Here we look at 14 crystals that contain silver. For each one, the electron mean free path at 300 K, Fermi velocity and mean nearest-neighbour distance were computed with r2SCAN, using the unnamed code, and the results are collected in the table.

```
crystal,structure,electron mean free path at 300 K (nm),mean Fermi velocity (×10⁵ m/s),mean nearest-neighbour distance (Å)
AgPt3,I4/mmm,5.7,2.88,2.804
Ag2AuSn,P-6m2,6.6,12.09,2.910
TiAlAg2,P4mm,8.3,4.30,2.796
LuAg,CsCl type,8.7,6.54,3.063
InAgAu2,P3m1,9.5,10.73,2.871
AgPt3,Cu3Au type,11.3,4.39,2.806
InAgAu2,I-4m2,11.5,11.54,2.908
AlAg,NiAs type,11.9,8.58,2.792
ScAg2,I4/mmm,19.3,5.52,2.906
CuAg,WC type,20.9,11.64,2.713
AgAu3,Pmm2,26.3,11.88,2.889
AgAu3,P-3m1,28.7,13.43,2.886
AgAu3,Cmmm,30.4,12.56,2.906
CuAg3,I4/mmm,38.1,13.03,2.821
```

Scanning the Fermi velocity column, you will find the largest value for AgAu3 (P-3m1), at 13.43 ×10⁵ m/s, and the smallest for AgPt3 (I4/mmm), at 2.88 ×10⁵ m/s. There is a tendency here, though not a strict law. A higher Fermi velocity generally goes with a longer electron mean free path at 300 K. The trend breaks for Ag2AuSn and ScAg2: Ag2AuSn has a higher Fermi velocity (12.09 ×10⁵ m/s, against 5.52 ×10⁵ m/s for ScAg2), but the electron mean free path at 300 K of Ag2AuSn is shorter, at 6.6 nm against 19.3 nm. Splitting the table helps here. Crystals that contain gold, 6 in all, average 12.04 ×10⁵ m/s in Fermi velocity, and the rest average 7.11 ×10⁵ m/s. For Ag2AuSn, the Fermi velocity is 12.09 ×10⁵ m/s and the electron mean free path at 300 K is 6.6 nm. For AgAu3 (Pmm2), the Fermi velocity is 11.88 ×10⁵ m/s, close to that of Ag2AuSn, but the electron mean free path at 300 K is 26.3 nm.